The electron affinity, band gap, mean nearest-neighbour distance and surface energy given here for 8 films with (11-20) faces were obtained by calculation, with PBEsol as the method and VASP as the code.

\begin{tabular}{lrrrrrr}
\hline
crystal & crystal structure & film & electron affinity (eV) & band gap (eV) & mean nearest-neighbour distance (Å) & surface energy (J/m²) \\
\hline
Na2PdC2(11-20) & P-3m1 & 4.5 Å & 1.94 & 1.2 & 1.87 & 0.4 \\
MgCd2O3(11-20) & P3m1 & 6.9 Å & 4.61 & 1.1 & 2.02 & 0.9 \\
InBP2(11-20) & P3m1 & 3.6 Å & 4.46 & 0.8 & 2.03 & 0.2 \\
YScO3(11-20) & R3c & 11.1 Å & 2.22 & 3.7 & 2.08 & 1.3 \\
Hf2SN2(11-20) & P6\_3/mmc & 3.6 Å & 4.44 & 1.1 & 2.11 & 1.6 \\
GaIn2P3(11-20) & P3m1 & 4.1 Å & 3.72 & 1.8 & 2.39 & 0.6 \\
AlInSbP(11-20) & P3m1 & 8.5 Å & 3.85 & 1.3 & 2.46 & 0.5 \\
CdHgS2(11-20) & R3m & 6.2 Å & 4.42 & 1.3 & 2.48 & 0.4 \\
\hline
\end{tabular}

In general, a larger electron affinity goes along with a smaller band gap in these crystals, with some exceptions. The comparison between GaIn2P3(11-20) and Na2PdC2(11-20) departs from this pattern, since GaIn2P3(11-20) has the larger electron affinity, 3.72 eV against 1.94 eV, while its band gap is larger, 1.8 eV against 1.2 eV. Among all entries, YScO3(11-20) shows the largest band gap and InBP2(11-20) the smallest band gap, with values of 3.7 eV and 0.8 eV respectively.